**Crystals that contain selenium: formation energy, minimum direct gap and effective electron mass**

Calculations with PBEsol, run in VASP, provide the formation energy, minimum direct gap and effective electron mass of the 7 crystals that contain selenium listed below.

```
crystal             formation energy (eV/atom)  minimum direct gap (eV)  electron mass (mₑ)
Ba4Y2ScAlSe10 (Cm)                     −1.8352                      1.5               0.444
Sr4SeS3 (Pm-3m)                        −2.1491                      2.2               0.390
HfSnSe2S2 (C2)                         −0.6510                      1.1               0.598
MgZnCd2Se4 (Cm)                        −0.7332                      1.0               0.099
Zn5CdTe5Se (P3m1)                      −0.4064                      0.4               0.087
ScGeSe2I (I-4m2)                       −0.7912                      0.9               0.207
CdAg2SiSe4 (I-42m)                     −0.3146                      0.3               0.059
```

As a rule, those crystals whose minimum direct gap is larger have a formation energy that is lower. Not every crystal fits. HfSnSe2S2 has a larger minimum direct gap than ScGeSe2I (1.1 eV against 0.9 eV), but a higher formation energy (−0.6510 eV/atom against −0.7912 eV/atom). The formation energy ranges from −2.1491 eV/atom for Sr4SeS3 to −0.3146 eV/atom for CdAg2SiSe4.